**Calculated mean nearest-neighbour distance and band gap for crystals of space group Cm that contain boron**

The following table covers 16 crystals of space group Cm that contain boron and gives their mean nearest-neighbour distance and band gap as calculated with PBEsol in the unnamed plane-wave code. The mean atomic mass does not come from the calculations. It follows directly from the formula.

| crystal | mean atomic mass (u) | mean nearest-neighbour distance (Å) | band gap (eV) |
|---|---|---|---|
| AlIn2BSb4 | 94.3 | 2.516 | 0.00 |
| Ga3BSb3N | 74.9 | 2.128 | 0.00 |
| AlIn2BAs4 | 70.9 | 2.316 | 0.00 |
| In5BP6 | 64.2 | 2.297 | 0.57 |
| In4B2AsP5 | 59.2 | 2.180 | 0.16 |
| Al2InB3SbAs5 | 58.1 | 2.202 | 0.26 |
| FeCo2NiB2 | 42.3 | 2.101 | 0.00 |
| AlInBP3 | 40.9 | 2.143 | 0.47 |
| B4SbAsP2 | 37.7 | 1.998 | 0.51 |
| YGa2BN4 | 36.9 | 1.794 | 1.12 |
| Al3InB2P6 | 33.6 | 2.157 | 0.31 |
| B2AsP | 31.9 | 1.981 | 0.92 |
| InB3P2N2 | 29.7 | 1.685 | 0.00 |
| B4AsP3 | 26.4 | 1.964 | 0.86 |
| Sc2AlBN4 | 23.0 | 1.761 | 2.19 |
| B6PN5 | 13.8 | 1.596 | 1.05 |

In general, where the mean atomic mass is higher, the mean nearest-neighbour distance is larger too. The trend fails for Ga3BSb3N against Al2InB3SbAs5: Ga3BSb3N leads in mean atomic mass (74.9 u against 58.1 u), but its mean nearest-neighbour distance is smaller (2.128 Å against 2.202 Å). At 2.516 Å, the mean nearest-neighbour distance of AlIn2BSb4 is the largest in the set. B6PN5 has the smallest, 1.596 Å.

PBEsol usually gives band gaps smaller than the measured values.